## Volume per atom, density and band gap of crystals that contain cadmium

The table below holds volume per atom, density and band gap for 18 crystals that contain cadmium. All values were calculated with r2SCAN+D3(BJ) using VASP 6.6.1.

| crystal | volume per atom (Å³) | density (g/cm³) | band gap (eV) |
|---|---|---|---|
| RbCd2AsSe (I-4m2) | 33.3 | 4.63 | 0.000 |
| K2CdI2F2 (P4/mmm) | 30.0 | 3.81 | 3.087 |
| Ga2CdPb2 (Cmmm) | 25.3 | 8.76 | 0.000 |
| Cd2SO4 (P2/c) | 16.1 | 4.73 | 2.050 |
| ZnCdSe2 (P3m1) | 25.3 | 5.50 | 1.255 |
| Mg3CdSe2S2 (Cmm2) | 24.6 | 3.44 | 2.806 |
| Cd5HgSe3S3 (P3m1) | 26.9 | 5.65 | 0.770 |
| La2Mg5Cd3 (C222) | 25.6 | 4.77 | 0.000 |
| Ga2CdAs2 (Cmmm) | 20.2 | 6.61 | 0.000 |
| ZnCdSn2O4 (Pmm2) | 16.7 | 5.94 | 0.000 |
| CdGeBr6 (R3) | 29.5 | 4.68 | 1.732 |
| CdCu2SnO4 (I4mm) | 12.4 | 7.07 | 0.000 |
| CdZnS2 (P3m1) | 22.1 | 4.55 | 1.913 |
| Cd3As2 (P4_2/nmc) | 25.7 | 6.30 | 0.000 |
| Cd4Te3Se (Pmm2) | 33.0 | 5.74 | 1.021 |
| CdS (rock salt) | 20.0 | 5.99 | 0.734 |
| MgCdTe2 (P-4m2) | 33.9 | 4.80 | 2.059 |
| CdSe (P6_3/mmc) | 27.1 | 5.86 | 0.679 |

Crystals that contain arsenic: 3, mean band gap 0.000 eV. All others: mean 1.207 eV. Crystals with a larger band gap mostly have a lower density. Counterexample: band gap of Cd4Te3Se is larger than that of RbCd2AsSe (1.021 eV, 0.000 eV), yet the density of Cd4Te3Se is higher (5.74 g/cm³, 4.63 g/cm³).